### Calculated mean nearest-neighbour distance and density of crystals of four elements

For this exercise we computed the mean nearest-neighbour distance and density of 18 crystals of four elements with SevenNet-0, using SevenNet, and collected the results in the following table. Only the mean atomic mass stands apart here, as it is obtained from the formula and not from the calculations.

\begin{tabular}{lrrrr}
\hline
crystal & structure & mean nearest-neighbour distance (Å) & mean atomic mass (u) & density (g/cm³) \\
\hline
Gd2GaAu2Bi & P-6m2 & 2.912 & 164.5 & 11.470 \\
Ta3Al2Si2C3 & R3m & 2.258 & 68.9 & 8.717 \\
ScTaPb2O6 & Pmm2 & 2.095 & 73.6 & 8.636 \\
La2LuAl3O9 & Cmmm & 2.024 & 45.2 & 7.018 \\
Si3Sn2Pb2C3 & R3m & 2.305 & 77.2 & 6.812 \\
Li2CuHgSb2 & P3m1 & 2.743 & 86.9 & 6.800 \\
HfGeSn2O8 & Cm & 1.994 & 51.4 & 6.365 \\
Al5Ni3CuRu & P4mm & 2.522 & 47.6 & 6.213 \\
NaZr2BiO6 & P4mm & 2.121 & 51.0 & 5.652 \\
MgCd4HgSe6 & Cm & 2.663 & 95.7 & 5.361 \\
La2ScAlO6 & P-6m2 & 2.065 & 44.6 & 5.083 \\
Ti2NbMn3P6 & P-31m & 2.414 & 44.9 & 5.075 \\
KScNb2O6 & P4/mmm & 2.158 & 36.6 & 4.649 \\
CaMgNi4O8 & I-4 & 1.942 & 30.5 & 4.614 \\
Y2BrClO2 & P4mm & 2.538 & 54.2 & 3.993 \\
Ca3AsPO8 & R3m & 1.787 & 27.2 & 3.620 \\
KLiMn2O4 & Pmm2 & 2.028 & 27.5 & 3.609 \\
Al3Si5N9O & Pbcm & 1.735 & 20.2 & 3.205 \\
\hline
\end{tabular}

- Crystals with a higher mean atomic mass tend to have a higher density as well.
- You can see an exception in MgCd4HgSe6 and La2LuAl3O9: MgCd4HgSe6 has the higher mean atomic mass of the two, 95.7 u compared with 45.2 u, and still its density (5.361 g/cm³) is lower than that of La2LuAl3O9 (7.018 g/cm³).
- It may seem surprising that MgCd4HgSe6 is less dense than La2LuAl3O9 while having heavier atoms. The explanation is the volume per atom, which is 29.64 Å³ for MgCd4HgSe6 and only 10.69 Å³ for La2LuAl3O9. Density is mass over volume per atom, and the extra room more than makes up for the heavier atoms.
- Compare also Y2BrClO2 with La2ScAlO6. Although Y2BrClO2 has the higher mean atomic mass, 54.2 u as opposed to 44.6 u, the density of Y2BrClO2 is lower: 3.993 g/cm³ against 5.083 g/cm³ for La2ScAlO6.
- For Y2BrClO2, the heavier atoms are outweighed by the room they take up, with a volume per atom of 22.54 Å³ against 14.56 Å³ for La2ScAlO6. Dividing mass by volume per atom then gives Y2BrClO2 the lower density.
- For the 11 crystals in the table that contain oxygen, the density averages 5.131 g/cm³. The other crystals have a mean density of 7.207 g/cm³.